## Density and volume per atom across a set of crystals of two elements

For 13 crystals of two elements we list here the density and volume per atom, which were obtained from calculations with LDA, carried out in ABINIT. Unlike the other columns, the mean atomic mass requires no calculation of this kind, since it is fixed by the formula alone.

| crystal | density (g/cm³) | volume per atom (Å³) | mean atomic mass (u) |
|---|---|---|---|
| SiC (zinc blende) | 3.3 | 10.12 | 20.0 |
| SnO (Pmn2_1) | 6.4 | 17.35 | 67.4 |
| TiSe (NiAs type) | 6.5 | 16.13 | 63.4 |
| LaN (P4/nmm) | 7.5 | 16.92 | 76.5 |
| BiTe3 (R3m) | 7.9 | 30.97 | 147.9 |
| PbS (rock salt) | 8.0 | 24.91 | 119.6 |
| MoTe2 (P6_3/mmc) | 8.0 | 24.17 | 117.0 |
| YbP (rock salt) | 8.2 | 20.68 | 102.0 |
| BiO (R3m) | 9.2 | 20.28 | 112.5 |
| HfB2 (P6/mmm) | 11.6 | 9.52 | 66.7 |
| HfC (NiAs type) | 13.3 | 11.93 | 95.3 |
| AgAu (R-3m) | 15.5 | 16.30 | 152.4 |
| TaN (CsCl type) | 16.5 | 9.82 | 97.5 |

The mean atomic mass broadly follows the volume per atom, so that crystals whose volume per atom is larger tend to have a mean atomic mass that is higher too. The tendency does not hold everywhere. Compared with AgAu, YbP has the larger volume per atom (20.68 Å³ against 16.30 Å³) but a mean atomic mass that is lower, 102.0 u against 152.4 u.